## Results for crystals of space group R3m: phonon-limited resistivity at 300 K, basal-plane product of resistivity and mean free path and electron–phonon coupling constant

Calculated phonon-limited resistivity at 300 K, basal-plane product of resistivity and mean free path and electron–phonon coupling constant are given for 7 crystals of space group R3m. The calculations used r2SCAN and were run in the unnamed plane-wave code.

```
crystal  resistivity from phonons at 300 K (μΩ cm)  basal-plane product of resistivity and mean free path (×10⁻¹⁶ Ω m²)  electron–phonon coupling λ
VWN                                             44                                                                11.13                         0.7
TaNbCN                                          30                                                                 6.83                         0.9
Ti2GaN                                          23                                                                13.24                         0.3
TiNbCN                                          23                                                                 7.18                         0.7
GaMo2C                                          19                                                                 9.01                         0.4
ZrTiCN                                          16                                                                10.06                         0.5
Ta2AlC                                          14                                                                10.17                         0.3
```

In general, the electron–phonon coupling constant is smaller where the basal-plane product of resistivity and mean free path is larger. The relation is a tendency, not a rule. The tendency does not hold for VWN compared with GaMo2C. With a larger basal-plane product of resistivity and mean free path (11.13 ×10⁻¹⁶ Ω m², against 9.01 ×10⁻¹⁶ Ω m² for GaMo2C), VWN has a larger electron–phonon coupling constant, 0.7 against 0.4. Of the crystals listed, Ti2GaN has the largest basal-plane product of resistivity and mean free path, at 13.24 ×10⁻¹⁶ Ω m², and TaNbCN the smallest, at 6.83 ×10⁻¹⁶ Ω m².